Below are 12 crystals that contain germanium. Their minimum optical phonon frequency, mean nearest-neighbour distance and density come from PET-MAD-S 1.6 calculations run in UPET 0.3.1. The mean atomic mass needs no calculation of the crystal. It is fixed by the chemical formula.

| crystal | structure | min. optical phonon at Γ (cm⁻¹) | mean nearest-neighbour distance (Å) | mean atomic mass (u) | density (g/cm³) |
|---|---|---|---|---|---|
| TaW3Si3Ge | Pmm2 | 54 | 2.6127 | 111.2 | 12.291 |
| HfGe5N8 | R-3m | 98 | 1.9370 | 46.7 | 7.394 |
| Ge2Pb2TeSe2S | P4/mmm | −151 | 2.9096 | 109.7 | 6.696 |
| Zr2Ge2PF | P4mm | −90 | 2.6088 | 62.9 | 6.148 |
| Cu2GeSe3 | Imm2 | 55 | 2.3847 | 72.8 | 5.589 |
| Si6GePb3 | R3m | 29 | 2.4822 | 86.3 | 5.463 |
| SiGe7 | Pmm2 | 74 | 2.4317 | 67.1 | 4.940 |
| SiGe3 | R-3m | 53 | 2.4129 | 61.5 | 4.610 |
| CaGe3Se2S2 | P4/mmm | −157 | 2.8127 | 60.0 | 4.441 |
| Ti4GeC3 | P-43m | 117 | 2.1149 | 37.5 | 4.089 |
| ScGaGeS4 | I-4m2 | −110 | 2.4853 | 45.1 | 3.831 |
| Si2Ge | P-3m1 | 76 | 2.3658 | 42.9 | 3.399 |

As a tendency, the crystals with the larger mean nearest-neighbour distances are those with the lower minimum optical phonon frequencies, with some exceptions. Compare TaW3Si3Ge and Si6GePb3: the mean nearest-neighbour distance is 2.6127 Å for TaW3Si3Ge and 2.4822 Å for Si6GePb3, while the minimum optical phonon frequency is 54 cm⁻¹ and 29 cm⁻¹. So here the larger mean nearest-neighbour distance goes with the higher minimum optical phonon frequency. Negative entries in the phonon table are the usual way of writing imaginary frequencies. An imaginary frequency means the structure, as given, is not stable.